This table collects calculated shear modulus and mean nearest-neighbour distance for 12 crystals of 5 elements, obtained with SevenNet-0 in SevenNet.

| crystal | structure | shear modulus (GPa) | mean nearest-neighbour distance (Å) |
|---|---|---|---|
| YScTaNbO8 | C2 | 56.2 | 1.9699 |
| Ba2Na4SrCaBi4 | C2/m | 9.7 | 3.2561 |
| Sr2Ca4GeSnO2 | Cmmm | 28.3 | 2.6275 |
| Ag2HgGeSe2S2 | Fmm2 | 9.8 | 2.4288 |
| In4Ni5Cu2Ag2Pd3 | Cm | 25.1 | 2.6411 |
| ZnCd6Hg3Te8Se2 | C2 | 10.3 | 2.7816 |
| SrHf2Si6PbO18 | P312 | 46.6 | 1.7412 |
| Al3GaIn2P2N4 | P1 | 38.5 | 2.0489 |
| ZrHf2Si4SnO16 | P-4m2 | 93.2 | 1.7243 |
| AlGa3Cd4As4S4 | R3m | 16.5 | 2.4388 |
| SrLaTiAlO6 | F-43m | 98.6 | 2.0831 |
| Be4Si3GeAs4P4 | Cm | 23.6 | 2.2202 |

The values of shear modulus span from 98.6 GPa for SrLaTiAlO6 down to 9.7 GPa for Ba2Na4SrCaBi4. As a tendency, the mean nearest-neighbour distance and the shear modulus move in opposite directions. An exception appears when In4Ni5Cu2Ag2Pd3 is compared with Ag2HgGeSe2S2. With a mean nearest-neighbour distance of 2.6411 Å against 2.4288 Å, In4Ni5Cu2Ag2Pd3 has the larger mean nearest-neighbour distance, while its shear modulus (25.1 GPa) is higher than that of Ag2HgGeSe2S2 (9.8 GPa). Another exception concerns SrLaTiAlO6 and SrHf2Si6PbO18. The mean nearest-neighbour distance of SrLaTiAlO6 is larger (2.0831 Å against 1.7412 Å), but its shear modulus is higher (98.6 GPa against 46.6 GPa for SrHf2Si6PbO18). Averaged over the 5 crystals that contain oxygen, the shear modulus is 64.6 GPa. The remaining crystals average 19.1 GPa.